**Sheets that contain tungsten, layer spacing and mean nearest-neighbour distance**

Table of layer spacing and mean nearest-neighbour distance for 9 sheets that contain tungsten. The calculations were done in UPET with PET-MAD-S 1.6+D3(BJ).

```
crystal                   form  layer spacing (Å)  mean nearest-neighbour distance (Å)
WMoS4                 4 layers              6.145                                2.403
WMoTeSe3              2 layers              6.740                                2.550
WS2                   5 layers              6.135                                2.408
W3Se2S4               2 layers              6.284                                2.430
WTeSe     parallel, Te over Se              7.369                                2.603
WSe2                  2 layers              6.623                                2.530
W2MoSeS5              2 layers              6.211                                2.416
WMoSeS3               2 layers              6.233                                2.423
WAsBr                 2 layers              6.672                                2.562
```

On the whole, crystals with a larger layer spacing also have a larger mean nearest-neighbour distance, though not every pair follows this. Not every pair follows it. For WMoS4 the layer spacing is 6.145 Å and for WS2 it is 6.135 Å, but the mean nearest-neighbour distance of WMoS4 (2.403 Å) is smaller than that of WS2 (2.408 Å). On average, the layer spacing is 6.202 Å for the 5 crystals that contain sulfur and 6.851 Å for the others. Of all crystals in the table, WTeSe has the largest layer spacing (7.369 Å) and WS2 the smallest layer spacing (6.135 Å).